The table lists 21 point defects in crystals that contain rhodium. For each one it gives the distance to the site's neighbours and change in volume per atom. All values were calculated with SevenNet-0 in SevenNet.

```
crystal,crystal structure,defect,mean distance to neighbours (Å),change in volume (%)
CaRh2O4,spinel,6.25% F,2.4009,-4.4
AlRh,CsCl type,12.5% Mo,2.6947,2.2
CaRhO3,Cmcm,16.7% N,1.8617,1.3
MnRhAs,P-62m,11.1% Cu,2.5278,0.3
Al3NiPtRh,P4mm,8.33% Fe,2.8011,0.5
PtRhO4,Cmmm,"Bi-doped, cell of 24 atoms",2.1672,4.3
Pt5Rh3,I4/mmm,"Zn-doped, cell of 32 atoms",2.7624,-0.3
LiRhB2,P-6m2,"C-doped, cell of 24 atoms",1.4617,1.8
PtRh,R-3m,25% Ni,2.7292,-4.0
Ti3Rh5,Pbam,16.7% Hf,2.8544,2.0
Pt5Rh,P4/mmm,"Cu-doped, cell of 54 atoms",2.7631,-0.4
Al4Co3Rh,Im-3m,"Fe-doped, cell of 32 atoms",2.5349,0.1
RhSn2,I4/mcm,"Bi-doped, cell of 24 atoms",3.3140,1.0
Al4CoRhRu2,P4/mmm,25% Mo,2.6665,1.3
Al3Rh,P4/mmm,"Ni-doped, cell of 32 atoms",2.6686,-0.8
MgRh2O4,spinel,"Au-doped, cell of 56 atoms",2.2355,1.0
Al4CuRh,I422,"Au-doped, cell of 24 atoms",2.6871,1.5
Al2RhRu,P4/mmm,25% Mn,2.6616,-0.3
Rh6Sn5B2,P-62m,"O-doped, cell of 26 atoms",2.2561,-0.4
MnAl2FeRh4,P4/mmm,"Mg-doped, cell of 32 atoms",2.6626,0.4
RhO2,P4_2/mnm,"N-doped, cell of 24 atoms",1.9259,0.4
```

The distance to the site's neighbours ranges from 1.4617 Å for C-doped LiRhB2 up to 3.3140 Å for Bi-doped RhSn2. There is no obvious pattern between the distance to the site's neighbours and the change in volume per atom in these data. Similar distance to the site's neighbours does not mean similar change in volume per atom. Zn-doped Pt5Rh3 and PtRh with 25% Ni show this, with a distance to the site's neighbours of 2.7624 Å and 2.7292 Å but a change in volume per atom of −0.3 % and −4.0 %.